Using UPET with PET-OMAD-S, the elastic constant C33 and shear modulus were calculated for 7 crystals of space group P4/nmm that contain sulfur, and the results are collected in the table below.

```
crystal  C33 (GPa)  shear modulus (GPa)
CsKS            30                    7
WS3             10                   12
BaAgSF          73                   28
NaLiS           68                   25
HfGeS          252                   75
CsLiS           26                   16
RbLiS           38                   18
```

There is a general tendency for the shear modulus and the elastic constant C33 to rise together, so a higher shear modulus usually comes with a higher elastic constant C33. WS3 departs from this tendency: its shear modulus is higher than that of CsKS (12 GPa against 7 GPa), yet its elastic constant C33 is lower (10 GPa against 30 GPa).